**Crystals that contain aluminium: elastic constant C13, bulk modulus and elastic constant C44**

Below are 11 crystals that contain aluminium with their elastic constant C13, bulk modulus and elastic constant C44, calculated with PET-OMat-S+D3(BJ) using UPET. Unlike the other columns, the mean atomic mass needs no calculation. The formula gives it.

<table>
<tr><th>crystal</th><th>mean atomic mass (u)</th><th>C13 (GPa)</th><th>bulk modulus (GPa)</th><th>C44 (GPa)</th></tr>
<tr><td>YScAlN3 (P3m1)</td><td>33.81</td><td>94.5</td><td>199</td><td>124</td></tr>
<tr><td>Ti2AlNi2P (R3m)</td><td>45.18</td><td>88.7</td><td>149</td><td>88</td></tr>
<tr><td>AlGa2In3N6 (P3m1)</td><td>49.58</td><td>86.1</td><td>149</td><td>58</td></tr>
<tr><td>AlInAs2 (P-4m2)</td><td>72.91</td><td>49.5</td><td>63</td><td>41</td></tr>
<tr><td>Al2CuAgTe4 (I-42m)</td><td>91.97</td><td>45.0</td><td>53</td><td>22</td></tr>
<tr><td>Al2InP3 (P3m1)</td><td>43.62</td><td>44.1</td><td>80</td><td>35</td></tr>
<tr><td>AlP (R-3m)</td><td>28.98</td><td>38.0</td><td>78</td><td>36</td></tr>
<tr><td>Al3Ga3AsP5 (P3m1)</td><td>43.33</td><td>38.0</td><td>82</td><td>37</td></tr>
<tr><td>Al2Ga4Sb3As3 (P3m1)</td><td>76.91</td><td>30.4</td><td>59</td><td>29</td></tr>
<tr><td>Al2GaSb2As (P3m1)</td><td>73.69</td><td>29.2</td><td>58</td><td>27</td></tr>
<tr><td>Al2Ga2InSb5 (R3m)</td><td>91.70</td><td>26.9</td><td>50</td><td>23</td></tr>
</table>

Crystals with a higher elastic constant C44 tend to have a higher bulk modulus as well. AlInAs2 and Al2InP3 run the other way. The elastic constant C44 of AlInAs2, at 41 GPa, is higher than the 35 GPa of Al2InP3, yet the bulk modulus of AlInAs2 is lower, at 63 GPa against 80 GPa.